Calculations with MACE-MPA-0 in MACE gave the density and volume per atom shown below for 19 crystals that contain antimony. Mean atomic mass is derived from the formula, not from the calculations.

```
crystal,structure,mean atomic mass (u),density (g/cm³),volume per atom (Å³)
Ba2BiSb2,Immm,145,6.460,37.38
NaSb2,C2/m,89,4.535,32.53
PbSb,P4/mmm,164,8.467,32.26
In3SbAs2,I-4m2,103,5.355,31.84
GaInSbAs,Cm,95,5.320,29.75
LiSbSe2,P3m1,72,4.031,29.52
AlInSbAs,P-4m2,85,4.775,29.43
Ca4Sb2O,I4/mmm,60,3.781,26.34
InGeSbSe4,I-4m2,89,5.703,26.00
Al4Ga4Sb3As5,Pm,70,4.542,25.74
In4Au4Sn3Sb,Pm,144,9.295,25.68
AlSbP2,P-4m2,53,3.547,24.66
Al3InSbP3,Pmm2,51,3.535,24.10
Al5SbAs3P,Imm2,51,3.566,23.86
ScMn2Sb2,P-3m1,80,5.987,22.10
VSb2,I4/mcm,98,8.034,20.29
Li6BiSb,Pmmn,47,4.225,18.29
NiSbS,P2_13,71,6.671,17.63
CrSbO3,R32,44,5.753,12.80
```

- Ba2BiSb2 has the largest volume per atom in the table, 37.38 Å³, and CrSbO3 the smallest, 12.80 Å³.
- Crystals with a larger volume per atom mostly have a higher mean atomic mass as well.
- Ca4Sb2O departs from the tendency relative to VSb2: a larger volume per atom (26.34 Å³ against 20.29 Å³) with a lower mean atomic mass (60 u against 98 u).
- The volume per atom of PbSb, 32.26 Å³, is close to that of In3SbAs2, 31.84 Å³. Their mean atomic masses differ clearly: 164 u against 103 u.